For 11 crystals of space group C222 I computed the band gap, effective electron mass and lattice parameter c using PBE as implemented in VASP. The values are collected below. I expect these PBE band gaps to be smaller than measured ones, as is usual for this method.

| crystal | band gap (eV) | electron mass (mₑ) | c (Å) |
|---|---|---|---|
| HfSiGe2O8 | 2.81 | 0.44 | 5.3362 |
| Ga6P5N | 0.75 | 0.10 | 5.3524 |
| ZrHf2O6 | 4.53 | 0.63 | 6.8044 |
| Mg6Te4SeS | 2.06 | 0.20 | 6.3024 |
| AlGa5As6 | 0.41 | 0.03 | 5.7464 |
| Cd6Te4SeS | 0.47 | 0.05 | 6.4469 |
| HfTi2O6 | 3.68 | 1.29 | 6.4772 |
| ZrHf2TiO8 | 2.95 | 0.95 | 5.6053 |
| ZrHf3O8 | 4.24 | 0.65 | 5.6742 |
| Al3In3As4P2 | 0.79 | 0.07 | 5.8850 |
| ZnBeCd3Te4Se | 0.87 | 0.09 | 6.2199 |

There is a tendency for the effective electron mass to be larger in crystals whose band gap is larger, but it does not hold for every pair. An exception I find is ZrHf2O6, whose band gap (4.53 eV) is larger than that of HfTi2O6 (3.68 eV) while its effective electron mass (0.63 mₑ) is smaller than that of HfTi2O6 (1.29 mₑ). HfTi2O6 has the largest effective electron mass in the table, 1.29 mₑ, and AlGa5As6 the smallest, 0.03 mₑ. Mean effective electron mass: 0.79 mₑ over the 5 crystals that contain hafnium, 0.09 mₑ over the rest.